Lattice parameter b and formation energy of crystals of space group P2_1/m

The table lists the lattice parameter b and formation energy of 8 crystals of space group P2_1/m. All values were calculated with rVV10 in VASP 6.6.1.

| crystal | b (Å) | formation energy (eV/atom) |
|---|---|---|
| Ge2SeS | 3.84 | -0.3395 |
| ThS3 | 4.20 | -1.6851 |
| ReWTeS3 | 3.26 | -0.4365 |
| WSnTeS3 | 3.36 | -0.3119 |
| NbMoTe4 | 3.59 | -0.2583 |
| MoO3 | 3.73 | -2.1096 |
| ThSe3 | 4.29 | -1.3367 |
| Ge2TeS | 4.04 | -0.2220 |

Of all entries, ThSe3 shows the largest lattice parameter b (4.29 Å). The smallest lattice parameter b belongs to ReWTeS3 (3.26 Å). In this set, the formation energy does not follow the lattice parameter b in any clear way.